Table of shear modulus, elastic constant C12 and elastic constant C13 for crystals of space group R-3m

This table summarises the shear modulus, elastic constant C12 and elastic constant C13 of 10 crystals of space group R-3m. Each value comes from a MACE-MPA-0 calculation run in MACE.

| crystal | shear modulus (GPa) | C12 (GPa) | C13 (GPa) |
|---|---|---|---|
| FePd | 64.1 | 120.7 | 91.5 |
| Co2NiPd | 77.0 | 141.9 | 108.0 |
| HfNbO4 | 94.5 | 185.8 | 239.5 |
| Mg6ZnSe7 | 37.9 | 38.4 | 34.3 |
| Ca8ZnCdO10 | 55.1 | 81.1 | 61.6 |
| Nb2NiRuSi2 | 41.1 | 103.8 | 108.3 |
| Ti4FeCoIr2 | 59.3 | 145.1 | 126.0 |
| Ga2HgPb2O6 | 11.2 | 57.8 | 9.4 |
| Fe3Mo3Sn2 | 27.8 | 148.9 | 143.0 |
| Cd2Pb3Te4Se | 15.8 | 34.2 | 31.4 |

The highest elastic constant C13 in the table belongs to HfNbO4, at 239.5 GPa, and the lowest to Ga2HgPb2O6, at 9.4 GPa. Sorting the table by elastic constant C13 shows the elastic constant C12 generally increasing as well, with some exceptions. For Mg6ZnSe7 and Ga2HgPb2O6 the pattern is reversed: Mg6ZnSe7 has the higher elastic constant C13 (34.3 GPa vs 9.4 GPa) but the lower elastic constant C12 (38.4 GPa vs 57.8 GPa).